We calculated mean nearest-neighbour distance, Debye temperature, longitudinal speed of sound and Poisson's ratio for 13 crystals of space group P6_3mc that contain oxygen. The runs used PBEsol in the unnamed plane-wave code. Results are in the table.

| crystal | mean nearest-neighbour distance (Å) | elastic Debye temperature (K) | longitudinal speed of sound (km/s) | Poisson's ratio |
|---|---|---|---|---|
| Zn2CdO3 | 1.99 | 308 | 5.15 | 0.3940 |
| ZrTiO4 | 1.83 | 299 | 7.23 | 0.4219 |
| Mg2Pd3O8 | 1.98 | 455 | 5.99 | 0.3272 |
| CaHgSO | 2.29 | 227 | 3.95 | 0.3665 |
| YScCO | 2.15 | 514 | 7.16 | 0.3017 |
| Mg2Pt3O8 | 2.00 | 380 | 4.98 | 0.3210 |
| CaInAsO | 2.29 | 299 | 4.52 | 0.2841 |
| CaAlAsO | 2.08 | 434 | 6.00 | 0.2504 |
| YInCO | 2.21 | 449 | 6.07 | 0.2772 |
| YAlCO | 2.00 | 667 | 8.13 | 0.2370 |
| YGaCO | 2.05 | 563 | 7.00 | 0.2490 |
| CaGaAsO | 2.12 | 363 | 5.13 | 0.2639 |
| MgZn2O3 | 1.97 | 439 | 6.35 | 0.3588 |

Crystals with a higher longitudinal speed of sound mostly have a higher Debye temperature as well. ZrTiO4 and Mg2Pd3O8 go against this. ZrTiO4 has the higher longitudinal speed of sound (7.23 km/s against 5.99 km/s), yet its Debye temperature is lower: 299 K against 455 K. Mean longitudinal speed of sound: 7.09 km/s for the 4 crystals that contain carbon, 5.48 km/s for the rest. The longitudinal speed of sound ranges from 3.95 km/s for CaHgSO to 8.13 km/s for YAlCO. YAlCO 8.13 km/s, YGaCO 7.00 km/s, YInCO 6.07 km/s: one element steps down its group, and the longitudinal speed of sound goes down at every step.